Films that contain germanium, mean nearest-neighbour distance, density of states near the Fermi level and work function from calculation

This table gives mean nearest-neighbour distance, density of states near the Fermi level and work function for 13 films that contain germanium, all values calculated with PBE in VASP.

```
crystal,crystal structure,film,mean nearest-neighbour distance (Å),DOS within 0.2 eV of the Fermi level (states/eV per atom),work function (eV)
LaAl2Ge2(11-20),P-3m1,6.5 Å,2.66,0.33,3.6
Ni4Si3Ge(100),–,"10 Å, Ge at the surface",2.31,0.44,4.6
CoNiGe2(010),Pmc2_1,6.0 Å,2.31,0.48,4.3
ZrHfGe2(100),Pmmn,7.9 Å,2.73,0.53,3.8
CoNiSiGe(100),P2_1,9.1 Å,2.34,0.54,4.5
Ni3PdSiGe(010),P2_1/m,7.5 Å,2.36,0.62,4.8
LaPt2SiGe(100),P4/nmm,6.5 Å,2.60,0.64,4.0
ScAuGe(100),P4/nmm,7.1 Å,2.72,0.73,3.7
CoGe(100),–,"11 Å, Co at the surface",2.36,0.73,4.5
AlNi2Ge(001),–,"10 Å, Ge at the surface",2.46,0.77,4.5
LaCo2SiGe(100),I4mm,4.0 Å,2.37,0.91,3.8
TiSiGe(001),C2/c,6.5 Å,2.57,0.98,3.9
Co2NiSiGe(11-20),P-6m2,7.6 Å,2.32,1.09,4.8
```

Crystals with a larger work function generally have a smaller mean nearest-neighbour distance. Ni3PdSiGe(010) departs from this: its work function is larger than that of CoNiGe2(010) (4.8 eV against 4.3 eV), yet its mean nearest-neighbour distance is larger (2.36 Å against 2.31 Å). LaPt2SiGe(100) and LaCo2SiGe(100) also depart from the tendency: LaPt2SiGe(100) has the larger work function (4.0 eV against 3.8 eV), yet its mean nearest-neighbour distance is larger (2.60 Å against 2.37 Å).